### Computed minimum direct gaps for a set of crystals of space group R3

This table gives minimum direct gaps for 9 crystals of space group R3. The values are not measured. They were calculated with PBE, using Quantum ESPRESSO. Before these calculations, the structures had been relaxed with LDA, which is a different method. The mean atomic mass follows from the chemical formula alone, so it is not a calculated result.

```
crystal     minimum direct gap (eV)  mean atomic mass (u)
MgZnSi2O6                       5.1                 24.18
Sc2AlBiO6                       2.8                 42.19
MgZnSn2O6                       2.3                 42.31
HfTiMn2O6                       0.9                 43.22
ScGaIn2O6                       2.8                 44.03
LiTaNbAgO6                      2.0                 48.47
Li7TaSe6                        0.8                 50.24
MgTiBi2O6                       2.7                 58.61
MgHfBi2O6                       3.2                 71.67
```

The minimum direct gap does not follow the mean atomic mass in any clear way for these crystals. The minimum direct gap is largest for MgZnSi2O6, at 5.1 eV, and smallest for Li7TaSe6, at 0.8 eV.